### Results for crystals that contain scandium: band gaps

In this round I calculated band gaps for 14 crystals that contain scandium using GPAW 26.7.0 with PBE, and I list the values here. The mean atomic mass in the table is not a calculated result. It follows directly from the formula of each crystal.

<table>
<tr><th>crystal</th><th>structure</th><th>band gap (eV)</th><th>mean atomic mass (u)</th></tr>
<tr><td>ScF3</td><td>Pnma</td><td>5.713</td><td>25</td></tr>
<tr><td>YScAl2O6</td><td>P3m1</td><td>3.005</td><td>28</td></tr>
<tr><td>NaScZr2O6</td><td>Amm2</td><td>3.200</td><td>35</td></tr>
<tr><td>CuScO2</td><td>P6_3/mmc</td><td>2.400</td><td>35</td></tr>
<tr><td>Sc4InN5</td><td>Immm</td><td>0.635</td><td>36</td></tr>
<tr><td>Sc2PCl3</td><td>P4/mmm</td><td>0.000</td><td>38</td></tr>
<tr><td>Y6ScGaN8</td><td>C2/m</td><td>0.336</td><td>48</td></tr>
<tr><td>ScNbSi2</td><td>Pmn2_1</td><td>0.000</td><td>49</td></tr>
<tr><td>Sc3In</td><td>Cu3Au type</td><td>0.000</td><td>62</td></tr>
<tr><td>ScVGe4</td><td>F222</td><td>0.000</td><td>64</td></tr>
<tr><td>ScInNi2</td><td>Heusler</td><td>0.000</td><td>69</td></tr>
<tr><td>Ba2ScTaS6</td><td>R-3</td><td>0.774</td><td>69</td></tr>
<tr><td>ScIn3</td><td>Cu3Au type</td><td>0.000</td><td>97</td></tr>
<tr><td>Sc2GaIn2Sb5</td><td>Imm2</td><td>0.535</td><td>100</td></tr>
</table>

As far as I can see, the band gap tends to run against the mean atomic mass: where the mean atomic mass is higher, the band gap is usually smaller. I note an exception in Ba2ScTaS6 compared with Sc2PCl3: its mean atomic mass is higher (69 u versus 38 u), while its band gap is larger (0.774 eV versus 0.000 eV). Among the crystals that contain oxygen, 3 in all, the band gap averages 2.868 eV, against 0.727 eV for the others.